# Crystals of space group P1 compared by minimum direct gaps

For 12 crystals of space group P1 we computed the minimum direct gaps at the HSE06@PBE level in GPAW. The results are given in the following table. The crystal structures used here had been relaxed beforehand with PBE. The mean atomic mass is not a calculated result. It follows directly from the formula.

| crystal | minimum direct gap (eV) | mean atomic mass (u) |
|---|---|---|
| Na7LiB4O10 | 5.436 | 16.87 |
| ZnBe10CdO12 | 5.014 | 19.16 |
| YInSiGeO7 | 4.829 | 37.86 |
| WO3 | 4.511 | 57.96 |
| Na7AgB4O10 | 4.384 | 21.46 |
| HfSiGe2N4O2 | 4.264 | 43.99 |
| Si2GeSn3O12 | 4.221 | 37.61 |
| HfZn4Si2GeN8 | 4.094 | 42.55 |
| Mg4SiGe2SnN8 | 3.676 | 31.33 |
| Y2AlGa2InN6 | 3.279 | 45.26 |
| Si2GeSn3S12 | 2.576 | 48.31 |
| Si2GeSn3Se12 | 1.809 | 79.59 |

As a rule of thumb for this table, the larger the minimum direct gap, the lower the mean atomic mass, although the trend is not strict. The trend does not hold for WO3 and Mg4SiGe2SnN8. The minimum direct gap is 4.511 eV for WO3 and 3.676 eV for Mg4SiGe2SnN8, while the mean atomic mass is 57.96 u for WO3, which is higher than the 31.33 u of Mg4SiGe2SnN8.